# Crystals of four elements: calculated minimum optical phonon frequency and formation energy

The values in the table below are the minimum optical phonon frequency and formation energy of 15 crystals of four elements, calculated with PET-MAD-S 1.6 using UPET.

```
crystal,structure,min. optical phonon at Γ (cm⁻¹),formation energy (eV/atom)
GeSn4Te3S2,I4mm,-126,-0.242
Ag2AuAsCl6,Fm-3m,-116,-0.280
AlGaTlP3,Imm2,58,-0.342
ZrVSiGe,Pmm2,62,-0.380
TiWSiC,R3m,176,-0.442
CaZn2BiP,Pmmm,45,-0.463
ZnGaAuSe3,Cm,23,-0.521
LaPb2PS6,C2/m,14,-0.749
NaTlPb2I6,P4/mmm,-85,-0.853
YInPt2P,P4/nmm,-37,-0.855
Sc4GaInN6,C2/m,107,-1.473
CaZr2PbS6,Pmm2,19,-1.574
SnPbI2F2,P4mm,-88,-1.628
YSc2Al2N5,I4mm,-184,-1.628
Sc2TaNbN4,P-6m2,119,-1.907
```

The formation energy ranges from −1.907 eV/atom for Sc2TaNbN4 up to −0.242 eV/atom for GeSn4Te3S2. The minimum optical phonon frequency and the formation energy do not seem to be connected in any obvious way here. Among the crystals that contain nitrogen, of which there are 3, the mean formation energy comes to −1.669 eV/atom. The other crystals have a mean of −0.694 eV/atom. The table lists the phonon frequencies, and any that are negative are really imaginary. That is the sign that the structure is not stable in this particular form.